For 9 sheets that contain antimony, the band gap and mean nearest-neighbour distance listed here were calculated with MS2, using GPAW 26.7.0.

```
crystal    band gap (eV)  mean nearest-neighbour distance (Å)
SbAsSe3             0.79                                 2.72
GeSb2S4             0.23                                 2.64
BiSbSe3             0.83                                 2.85
GeSb2Se4            0.19                                 2.75
GaSbSe3             0.56                                 2.66
ScSbTeSe2           0.67                                 2.80
AlSb                0.00                                 2.78
GeBiSbTe4           0.45                                 2.96
InSbSe3             0.87                                 2.75
```

At the top of the range in band gap stands InSbSe3 with 0.87 eV, while AlSb, with 0.00 eV, sits at the bottom. Judging from this table, the band gap says little about the mean nearest-neighbour distance. For the 6 crystals that contain selenium, the band gap averages 0.65 eV, whereas the other crystals average 0.23 eV.